Here you will find 11 crystals of space group P6_3/mmc, each with its volume per atom, Young's modulus and density. None of these values are measured. They come from MACE-MPA-0+D3(BJ) calculations run in MACE 0.3.16.

| crystal | volume per atom (Å³) | Young's modulus (GPa) | density (g/cm³) |
|---|---|---|---|
| InS | 27.12 | 58.98 | 4.50 |
| RbNiCl3 | 24.92 | 25.98 | 3.34 |
| NaAgCO3 | 12.90 | 37.26 | 4.09 |
| YAlO3 | 11.85 | 213.47 | 4.59 |
| InSe | 30.35 | 36.85 | 5.30 |
| RbCl | 44.40 | 9.94 | 2.26 |
| RbZnCl3 | 25.57 | 17.90 | 3.34 |
| Cs3AgO | 37.83 | 21.79 | 4.59 |
| InTe | 35.30 | 30.35 | 5.70 |
| ScN | 13.07 | 209.74 | 3.74 |
| ScAlO3 | 10.40 | 267.96 | 3.83 |

Of the crystals listed, ScAlO3 has the highest Young's modulus (267.96 GPa) and RbCl the lowest (9.94 GPa). Across the table, a larger volume per atom tends to go with a lower Young's modulus. Compare InTe with RbZnCl3. Although InTe has the larger volume per atom (35.30 Å³, against 25.57 Å³), its Young's modulus of 30.35 GPa is higher than the 17.90 GPa of RbZnCl3. With volumes per atom of 12.90 Å³ and 13.07 Å³, NaAgCO3 and ScN are nearly alike in this respect. Their Young's moduli, however, are 37.26 GPa and 209.74 GPa.